The following table gives calculated values for the minimum direct gap, surface energy, mean nearest-neighbour distance and ionisation energy of 9 films that contain antimony. All values come from PBEsol calculations performed in VASP.

```json
[
  {"crystal": "Al4InSb4P(100)", "crystal structure": "I-4", "film": "9.6 Å", "minimum direct gap (eV)": 0.751, "surface energy (J/m²)": 0.9, "mean nearest-neighbour distance (Å)": 2.59, "ionisation energy (eV)": 5.0},
  {"crystal": "Al2GaSb3(010)", "crystal structure": "Imm2", "film": "19.6 Å", "minimum direct gap (eV)": 1.004, "surface energy (J/m²)": 0.7, "mean nearest-neighbour distance (Å)": 2.66, "ionisation energy (eV)": 4.7},
  {"crystal": "Al2InSb3(100)", "crystal structure": "Imm2", "film": "4.4 Å", "minimum direct gap (eV)": 1.371, "surface energy (J/m²)": 0.5, "mean nearest-neighbour distance (Å)": 2.66, "ionisation energy (eV)": 5.0},
  {"crystal": "Al3Sb2P(100)", "crystal structure": "Imm2", "film": "4.2 Å", "minimum direct gap (eV)": 1.669, "surface energy (J/m²)": 0.6, "mean nearest-neighbour distance (Å)": 2.42, "ionisation energy (eV)": 5.4},
  {"crystal": "AlGa2Sb2As(11-20)", "crystal structure": "P3m1", "film": "8.5 Å", "minimum direct gap (eV)": 0.932, "surface energy (J/m²)": 0.6, "mean nearest-neighbour distance (Å)": 2.55, "ionisation energy (eV)": 4.8},
  {"crystal": "AlIn4Sb5(11-20)", "crystal structure": "R3m", "film": "4.6 Å", "minimum direct gap (eV)": 1.319, "surface energy (J/m²)": 0.4, "mean nearest-neighbour distance (Å)": 2.74, "ionisation energy (eV)": 4.9},
  {"crystal": "AlGaInSb3(11-20)", "crystal structure": "P3m1", "film": "8.9 Å", "minimum direct gap (eV)": 1.062, "surface energy (J/m²)": 0.5, "mean nearest-neighbour distance (Å)": 2.68, "ionisation energy (eV)": 4.7},
  {"crystal": "TlSbPBr(11-20)", "crystal structure": "R3m", "film": "4.0 Å", "minimum direct gap (eV)": 1.210, "surface energy (J/m²)": 0.3, "mean nearest-neighbour distance (Å)": 2.69, "ionisation energy (eV)": 4.7},
  {"crystal": "InSb(110)", "crystal structure": "zinc blende", "film": "13.8 Å", "minimum direct gap (eV)": 0.506, "surface energy (J/m²)": 0.4, "mean nearest-neighbour distance (Å)": 2.81, "ionisation energy (eV)": 4.5}
]
```

- As a rule, those crystals whose surface energy is higher have a mean nearest-neighbour distance that is smaller.
- An exception is Al4InSb4P(100) compared with Al3Sb2P(100). Its surface energy is higher: 0.9 J/m² versus 0.6 J/m². Its mean nearest-neighbour distance is larger: 2.59 Å versus 2.42 Å.
- The mean nearest-neighbour distance is largest for InSb(110), with 2.81 Å, and smallest for Al3Sb2P(100), with 2.42 Å.